This table contains 8 crystals of three elements. Their band gap and density were computed in SIESTA with RPBE. Unlike the other columns, the mean atomic mass follows directly from the formula.

\begin{tabular}{lrrr}
\hline
crystal & band gap (eV) & density (g/cm³) & mean atomic mass (u) \\
\hline
Mg3ZnO4 (R-3m) & 3.0 & 4.138 & 25.29 \\
Ti3TaSi8 (Pmm2) & 0.0 & 5.146 & 45.77 \\
HfMoO5 (Pm) & 0.7 & 5.902 & 50.63 \\
LaClO (P4/nmm) & 4.3 & 5.111 & 63.45 \\
Cs2PbCl6 (Fm-3m) & 1.1 & 3.478 & 76.19 \\
Cd3CS (Pmmm) & 0.0 & 5.840 & 76.26 \\
Ta2AsP (Imm2) & 0.0 & 11.357 & 116.95 \\
FeNiIr2 (P4/mmm) & 0.0 & 15.679 & 124.74 \\
\hline
\end{tabular}

Where the density is higher, the band gap is mostly smaller. An exception is found in HfMoO5 and Ti3TaSi8: the density of HfMoO5 is higher (5.902 g/cm³ against 5.146 g/cm³), yet its band gap is larger (0.7 eV against 0.0 eV). A mean band gap of 2.7 eV is found for the 3 crystals that contain oxygen, compared with 0.2 eV for the rest. The density is nearly the same for Ti3TaSi8 (5.146 g/cm³) and LaClO (5.111 g/cm³), but the band gap differs clearly: 0.0 eV against 4.3 eV.